Below are 8 films that contain copper with their mean nearest-neighbour distance, density of states near the Fermi level, work function and surface energy, all calculated with WC using SIESTA.

```
crystal         crystal structure    film  mean nearest-neighbour distance (Å)  DOS within 0.2 eV of the Fermi level (states/eV per atom)  work function (eV)  surface energy (J/m²)
NiCu(110)                  P4/mmm  14.0 Å                                 2.44                                                        1.6                4.87                   2.52
CuO(101)                 P4_2/mmc  10.3 Å                                 1.88                                                        0.6                5.67                   0.95
ZrCuSiP(100)               P4/nmm   7.1 Å                                 2.43                                                        0.5                4.55                   2.11
CuAuSn2(10-10)              P-3m1  14.7 Å                                 2.65                                                        0.5                4.17                   0.96
Al4CuPt(100)                 I422  12.2 Å                                 2.52                                                        0.4                4.17                   1.65
CuBi(11-20)             NiAs type   8.8 Å                                 2.64                                                        0.4                4.17                   0.82
Cu3Sn(100)                   Pmmn   8.5 Å                                 2.61                                                        0.3                4.56                   1.35
Cu2SnTe3(010)                Imm2  12.9 Å                                 2.58                                                        0.1                4.44                   0.40
```

Where the mean nearest-neighbour distance is larger, the work function tends to be smaller. The tendency does not hold for Cu3Sn(100) against Al4CuPt(100). With a mean nearest-neighbour distance of 2.61 Å against 2.52 Å, Cu3Sn(100) still has a work function of 4.56 eV, which is larger than the 4.17 eV of Al4CuPt(100). The largest mean nearest-neighbour distance belongs to CuAuSn2(10-10), at 2.65 Å, and the smallest mean nearest-neighbour distance to CuO(101), at 1.88 Å.